The table below lists the distance to the site's neighbours and change in volume per atom of 7 point defects in crystals that contain magnesium, all calculated with r2SCAN+D3(BJ) in the unnamed code.

\begin{tabular}{lrrrr}
\hline
crystal & crystal structure & defect & mean distance to neighbours (Å) & change in volume (\%) \\
\hline
Mg4CdO5 & I4/m & B-doped, cell of 40 atoms & 2.00 & -0.472 \\
Mg2Ga3Ru & R-3m & Zn-doped, cell of 24 atoms & 2.79 & -0.386 \\
MgSe & rock salt & Ge-doped, cell of 54 atoms & 2.76 & 0.399 \\
LiMg7 & P-6m2 & 16.7\% Zr & 3.13 & 0.595 \\
MgSnO2 & Pm & In-doped, cell of 24 atoms & 2.33 & 0.799 \\
MgGeO3 & R-3 & P-doped, cell of 40 atoms & 2.29 & 4.590 \\
MgSiN2 & P3m1 & S-doped, cell of 36 atoms & 2.30 & 5.169 \\
\hline
\end{tabular}

At one end of the range lies S-doped MgSiN2, with a change in volume per atom of 5.169 %. At the other lies B-doped Mg4CdO5, with -0.472 %. Within this set, the change in volume per atom and the distance to the site's neighbours do not follow each other in any clear way.